**Mean nearest-neighbour distance and bulk modulus across a set of crystals that contain aluminium**

The entries of the following table give the mean nearest-neighbour distance and bulk modulus of 8 crystals that contain aluminium, as computed with PBEsol in GPAW.

| crystal | mean nearest-neighbour distance (Å) | bulk modulus (GPa) |
|---|---|---|
| Al4SbAs3 (P-43m) | 2.4989 | 66 |
| AlIn3 (Cu3Au type) | 3.2073 | 48 |
| Al2Ru (antifluorite) | 2.5200 | 134 |
| NaAlGe (half-Heusler) | 2.7360 | 48 |
| TiAl2Ag (P4/mmm) | 2.7945 | 119 |
| SrAl2 (cubic Laves) | 3.0707 | 52 |
| MgAl2 (cubic Laves) | 2.8541 | 65 |
| AlN (rock salt) | 2.0274 | 265 |

In these crystals, a larger mean nearest-neighbour distance generally goes along with a lower bulk modulus. A counterexample is provided by MgAl2, whose mean nearest-neighbour distance of 2.8541 Å is larger than the 2.7360 Å of NaAlGe, while its bulk modulus of 65 GPa is higher than that of NaAlGe, which is 48 GPa.